# Table of formation energy, density and volume per atom: crystals that contain antimony

Calculated with PBEsol in VASP 6.6.1: formation energy, density and volume per atom of 13 crystals that contain antimony. No calculation went into the mean atomic mass. It is taken from the formula. These results say nothing about whether each crystal can be made. A few exist only on paper.

| crystal | structure | formation energy (eV/atom) | density (g/cm³) | mean atomic mass (u) | volume per atom (Å³) |
|---|---|---|---|---|---|
| Sb2SeSI2 | Pmn2_1 | −0.42 | 5.138 | 101.4 | 32.8 |
| YbIn2Sb2 | P-3m1 | −0.28 | 7.177 | 129.2 | 29.9 |
| Al4Ga5InSb10 | Pm | −0.10 | 5.046 | 89.4 | 29.4 |
| In5SbAs2P2 | R3m | −0.14 | 5.328 | 90.8 | 28.3 |
| BaCd2SbP | P3m1 | −0.53 | 6.048 | 103.0 | 28.3 |
| BaReBiSb | I4/mmm | −0.01 | 9.655 | 163.6 | 28.1 |
| Al2In4Sb2AsP3 | Cm | −0.21 | 4.794 | 77.1 | 26.7 |
| AlGaSbAs | I2_12_12_1 | −0.23 | 4.739 | 73.3 | 25.7 |
| ZnSiSbAs | R3m | −0.02 | 4.956 | 72.5 | 24.3 |
| TaPb2SbO6 | Amm2 | −1.74 | 8.780 | 81.3 | 15.4 |
| Fe2SbAsS2 | P2_1 | −0.53 | 6.884 | 62.1 | 15.0 |
| Cu3Sb | Pmmn | 0.06 | 9.022 | 78.1 | 14.4 |
| Li2Co3SbO8 | R-3m | −1.52 | 5.378 | 31.5 | 9.7 |

Of all entries, Sb2SeSI2 shows the largest volume per atom (32.8 Å³) and Li2Co3SbO8 the smallest (9.7 Å³). Volume per atom and mean atomic mass tend to rise together. A larger volume per atom usually comes with a higher mean atomic mass. Against the trend, Sb2SeSI2 has a larger volume per atom than BaReBiSb, 32.8 Å³ against 28.1 Å³, and a mean atomic mass that is lower, 101.4 u against 163.6 u.